**Computed effective hole masses for crystals of three elements**

The following table gives effective hole masses for 17 crystals of three elements. The values were obtained with LAK, as implemented in VASP. The mean atomic mass is derived from the composition and does not depend on the calculations.

```
crystal	structure	mean atomic mass (u)	hole mass (mₑ)
LuTaO4	P-4m2	69.99	1.5
Si3SnO8	Immm	27.58	1.4
ScInN2	R-3m	46.95	0.4
LaTaO4	P-4m2	63.98	4.3
CsSrH3	cubic perovskite	44.71	0.9
LuScF6	P2/m	41.74	2.4
SrHfS3	cubic perovskite	72.46	0.6
ScGaO3	R3m	32.54	0.7
CsPbBr3	Pnma	115.96	1.6
CuBiO2	Immm	76.13	1.5
Ba4PdO6	R-3c	68.34	1.5
K2SnBr6	P4/mnc	75.15	1.2
TaRuP	half-Heusler	104.33	0.6
WPb2O5	C2/m	84.78	2.0
Y2SeO2	P-3m1	57.76	0.7
Sr4Se3S	Pm-3m	77.43	0.5
GaBP2	P-4m2	35.62	0.3
```

No clear link between the effective hole mass and the mean atomic mass is apparent in these data. In this set, GaBP2 has the smallest effective hole mass, 0.3 mₑ, and LaTaO4 the largest, 4.3 mₑ.